The table below lists the band gap, ionisation energy and electron affinity of 8 films with (001) faces. All values were calculated with PBE in VASP. The crystal structures used here were relaxed beforehand with a different method, LDA.

| crystal | crystal structure | film | band gap (eV) | ionisation energy (eV) | electron affinity (eV) |
|---|---|---|---|---|---|
| LiF(001) | rock salt | 13.7 Å | 6.89 | 7.65 | 0.76 |
| SiO2(001) | P4_12_12 | 5.2 Å | 3.44 | 7.65 | 4.21 |
| TaNO(001) | P2_1/c | 7.6 Å | 1.87 | 6.86 | 4.99 |
| NaF(001) | rock salt | 9.0 Å | 5.81 | 6.78 | 0.97 |
| AlGaO3(001) | C2/m | 11.0 Å | 1.65 | 6.76 | 5.11 |
| TiO2(001) | – | 9 Å, O at the surface | 2.53 | 6.31 | 3.78 |
| Ti3S2O4(001) | – | 9 Å, S at the surface | 0.54 | 6.00 | 5.46 |
| Sc2AlN3(001) | Cmcm | 8.7 Å | 0.64 | 3.52 | 2.88 |

As a rule, crystals with a larger band gap also have a higher ionisation energy, though the rule does not hold in every case. NaF(001) does not follow this pattern. Its band gap of 5.81 eV is larger than the 3.44 eV of SiO2(001), yet its ionisation energy, 6.78 eV, is lower than that of SiO2(001) (7.65 eV).